**Calculated distance to the site's neighbours and change in volume per atom of point defects in crystals that contain carbon**

The following table gives distance to the site's neighbours and change in volume per atom for 17 point defects in crystals that contain carbon. Each value is a calculated one. The method is PBEsol, and the program is the unnamed code.

```
crystal      crystal structure                      defect  mean distance to neighbours (Å)  change in volume (%)
SiC                     P6_3mc                      25% As                             2.34                 17.97
Hf2CrCN2                  P3m1                      25% Pb                             2.77                  9.13
Ta2GaC                P6_3/mmc   P-doped, cell of 32 atoms                             2.32                  2.68
Nb2GaC                P6_3/mmc  Cd-doped, cell of 32 atoms                             3.00                  1.16
Zr2Mo2SiC3              P6_3mc                    16.7% Al                             2.80                  0.52
Al2TeC                     R3m  Cd-doped, cell of 64 atoms                             2.16                  0.23
Ta4SiC3               P6_3/mmc                    16.7% As                             2.64                  0.19
Ti3Ta3Al2C4              P-3m1  Nb-doped, cell of 48 atoms                             2.23                  0.05
Hf3Nb2C5                  R-3m                    16.7% Sc                             2.31                 −0.04
Si4SnC5                     Cm  Sb-doped, cell of 50 atoms                             2.10                 −0.12
Si5SnC6                   P3m1  Sb-doped, cell of 48 atoms                             2.07                 −0.19
Hf2TiC3                   Cmmm  Mo-doped, cell of 24 atoms                             2.24                 −0.27
Mn3SnC                   Pm-3m   N-doped, cell of 35 atoms                             1.90                 −0.33
Hf3Ta3BC5                   Cm                    11.1% Ti                             2.23                 −0.35
TiWSi3C5                  P3m1   N-doped, cell of 40 atoms                             1.93                 −0.59
FeCO3                     R-3c                     16.7% N                             1.30                 −1.20
GeSn6C5                   P3m1  Ga-doped, cell of 36 atoms                             1.95                 −1.40
```

The smallest change in volume per atom belongs to Ga-doped GeSn6C5 (−1.40 %). The largest belongs to SiC with 25% As (17.97 %). The distance to the site's neighbours tends to follow the change in volume per atom. When the change in volume per atom is larger, the distance to the site's neighbours is mostly larger. SiC with 25% As and Cd-doped Nb2GaC break the pattern. The change in volume per atom is 17.97 % for SiC with 25% As and 1.16 % for Cd-doped Nb2GaC. The distance to the site's neighbours is 2.34 Å for SiC with 25% As and 3.00 Å for Cd-doped Nb2GaC, so that of SiC with 25% As is smaller. Cd-doped Al2TeC and Hf3Nb2C5 with 16.7% Sc also break the trend. Cd-doped Al2TeC has the larger change in volume per atom, 0.23 % compared with −0.04 %. But its distance to the site's neighbours, 2.16 Å, is smaller than the 2.31 Å of Hf3Nb2C5 with 16.7% Sc.